**Table of formation energy and maximum atomic spin moment for crystals that contain strontium**

Calculations with PBEsol, performed in Quantum ESPRESSO 7.5, provide the formation energy and maximum atomic spin moment of the 11 crystals that contain strontium shown below.

\begin{tabular}{lrrr}
\hline
crystal & structure & formation energy (eV/atom) & max. spin moment of an atom (μB) \\
\hline
SrCaRu2O6 & Amm2 & -1.88 & 0.062 \\
Sr2RhS2O2 & I4/mmm & -1.64 & 0.518 \\
SrYTiB2O7 & R3 & -2.84 & 0.547 \\
Sr2ZrVO6 & P4/mmm & -3.05 & 0.691 \\
SrZrVPbO6 & F-43m & -2.66 & 0.709 \\
Sr2RuSnO6 & I4/m & -2.03 & 1.058 \\
Sr3LiRuO6 & R-3c & -2.30 & 1.459 \\
Sr2MnNiO6 & P4/mmm & -1.99 & 2.048 \\
SrMnO3 & C222\_1 & -2.39 & 2.347 \\
Sr2FeNiO6 & Fm-3m & -1.89 & 2.492 \\
Sr2MnWO6 & Fm-3m & -2.53 & 3.086 \\
\hline
\end{tabular}

Values of the maximum atomic spin moment extend from 3.086 μB in the case of Sr2MnWO6 to 0.062 μB in the case of SrCaRu2O6. For the crystals listed, the formation energy varies without any clear dependence on the maximum atomic spin moment. For the 3 crystals that contain manganese, the mean maximum atomic spin moment comes to 2.494 μB, whereas the other crystals average 0.942 μB. It remains open, from calculations like these, whether each crystal can be made. Some of them exist only on paper.